Here we look at 13 films that contain strontium. For each one the table gives minimum direct gap, electron affinity, surface energy and ionisation energy, calculated with PBE using GPAW 26.7.0.

```
crystal          crystal structure    film  minimum direct gap (eV)  electron affinity (eV)  surface energy (J/m²)  ionisation energy (eV)
SrCa2F6(110)                  Immm   6.5 Å                      6.4                    1.45                   0.33                    7.82
Sr2TiSnO6(100)                I4/m   5.6 Å                      3.0                    2.46                   0.80                    5.40
Sr2HfSnO6(100)                I4/m   5.8 Å                      3.0                    2.50                   0.98                    5.36
SrCeO3(11-20)                 P3m1   3.9 Å                      1.9                    2.56                   0.68                    4.47
SrCuO2(001)                   Cmcm   4.0 Å                      0.5                    3.81                   0.76                    4.21
Sr2MgB2O6(100)                C2/m   4.0 Å                      2.6                    1.51                   0.94                    4.07
SrCaTeS(11-20)                 R3m   6.6 Å                      1.3                    2.75                   0.67                    4.04
SrZn2As2(11-20)              P-3m1   8.5 Å                      0.8                    3.11                   0.53                    3.89
SrCa2BiP(110)               P4/mmm  12.3 Å                      0.6                    3.41                   0.38                    3.62
SrGa2H2(11-20)               P-3m1   4.4 Å                      0.4                    3.16                   0.76                    3.47
SrMg2N2(11-20)               P-3m1   7.3 Å                      0.7                    2.70                   1.28                    3.36
SrCuP(11-20)              P6_3/mmc   4.1 Å                      0.9                    2.46                   0.82                    3.35
Sr2NF(11-20)                  R-3m   3.8 Å                      0.4                    1.73                   0.67                    2.17
```

The minimum direct gap and the ionisation energy tend to move together. A crystal with a larger minimum direct gap usually has a higher ionisation energy as well. SrCuP(11-20) and SrCuO2(001) go against this tendency. SrCuP(11-20) has the larger minimum direct gap of the two (0.9 eV and 0.5 eV), but its ionisation energy of 3.35 eV is lower than that of SrCuO2(001), which is 4.21 eV.